All values in the table are calculated results: the formation energy, volume per atom, density and net spin moment per atom of 9 crystals of 5 elements, obtained with r2SCAN in VASP.

| crystal | structure | formation energy (eV/atom) | volume per atom (Å³) | density (g/cm³) | net moment per atom (μB) |
|---|---|---|---|---|---|
| SrCaZrVO6 | F-43m | -3.266 | 12.5 | 4.85 | 0.10 |
| ZrHfNbVO8 | I-4 | -3.313 | 10.8 | 6.97 | 0.17 |
| BaCaCoWO6 | F-43m | -2.554 | 12.6 | 6.83 | 0.30 |
| BaLaTiFeO6 | F-43m | -3.086 | 12.4 | 6.35 | 0.50 |
| Ba2MnCu2Se2O2 | I4/mmm | -1.685 | 18.8 | 6.36 | 0.55 |
| ScMnFeBiO6 | R3 | -2.128 | 11.2 | 6.82 | 0.70 |
| KMnCO3F | P-6m2 | -2.070 | 13.0 | 3.15 | 0.71 |
| Ca2Fe2BrClO4 | Cm | -2.273 | 16.9 | 3.65 | 1.00 |
| MnFe2CoNi6Pd6 | I4mm | -0.109 | 12.7 | 9.90 | 1.17 |

Most of the time, the crystals whose formation energy is higher are also the ones whose net spin moment per atom is larger. This does not hold for Ba2MnCu2Se2O2 and Ca2Fe2BrClO4, though: the formation energy of Ba2MnCu2Se2O2 is higher (-1.685 eV/atom compared with -2.273 eV/atom), yet its net spin moment per atom is smaller than that of Ca2Fe2BrClO4 (0.55 μB compared with 1.00 μB). The 4 crystals that contain iron have a mean net spin moment per atom of 0.84 μB, compared with 0.37 μB for the others. The net spin moment per atom ranges from 0.10 μB for SrCaZrVO6 up to 1.17 μB for MnFe2CoNi6Pd6.